### Sheets that contain tin: electron affinity and layer spacing

Below are 9 sheets that contain tin. For each, the table gives electron affinity and layer spacing, calculated with rev-vdW-DF2 in Quantum ESPRESSO 7.5.

| crystal | form | electron affinity (eV) | layer spacing (Å) |
|---|---|---|---|
| SnH4N2F2 | 2 layers | 2.93 | 4.910 |
| Sn2SeS3 | 2 layers | 5.53 | 5.991 |
| SnPbI6 | 2 layers | 5.59 | 6.653 |
| Sn2TeSe | 2 layers | 3.76 | 6.038 |
| GeSnSe2S2 | 2 layers | 5.90 | 6.059 |
| GeSnSe2 | 4 layers | 4.21 | 5.719 |
| SnSe | 4 layers | 3.85 | 5.824 |
| ZrSn2Se6 | 2 layers | 5.84 | 6.172 |
| PtSnSe2S2 | 3 layers | 5.01 | 5.648 |

SnPbI6 has the largest layer spacing in the table, at 6.653 Å. SnH4N2F2 has the smallest layer spacing, at 4.910 Å. Crystals with a larger electron affinity mostly have a larger layer spacing as well. The trend is not strict. One exception is PtSnSe2S2 compared with Sn2TeSe. The electron affinity of PtSnSe2S2 is larger (5.01 eV against 3.76 eV). Its layer spacing, 5.648 Å, is still smaller than the 6.038 Å of Sn2TeSe. The same happens with GeSnSe2S2 and SnPbI6. Here GeSnSe2S2 has a larger electron affinity (5.90 eV, compared with 5.59 eV for SnPbI6). Its layer spacing, however, is smaller. The values are 6.059 Å for GeSnSe2S2 and 6.653 Å for SnPbI6.